Crystals that contain bismuth: Grüneisen parameter, volume per atom and elastic constant C12

For 7 crystals that contain bismuth, the Grüneisen parameter, volume per atom and elastic constant C12 were calculated with PET-OMAD-S, using UPET, and the results are collected in the following table.

| crystal | structure | Grüneisen parameter at 300 K | volume per atom (Å³) | C12 (GPa) |
|---|---|---|---|---|
| LuBi2ClO4 | P4/mmm | 1.31 | 16.347 | 72.96 |
| LuBi2BrO4 | P4/mmm | 1.81 | 16.887 | 92.74 |
| YNiBi | half-Heusler | 1.75 | 21.754 | 41.68 |
| YPdBi | half-Heusler | 1.82 | 24.253 | 56.45 |
| MgAgBi | half-Heusler | 2.10 | 24.332 | 47.81 |
| YPtBi | half-Heusler | 1.94 | 24.469 | 63.10 |
| Sr2CaBi2 | P-3m1 | 1.15 | 37.448 | 25.59 |

Knowing the Grüneisen parameter of a crystal in this table does not allow a reliable estimate of its elastic constant C12.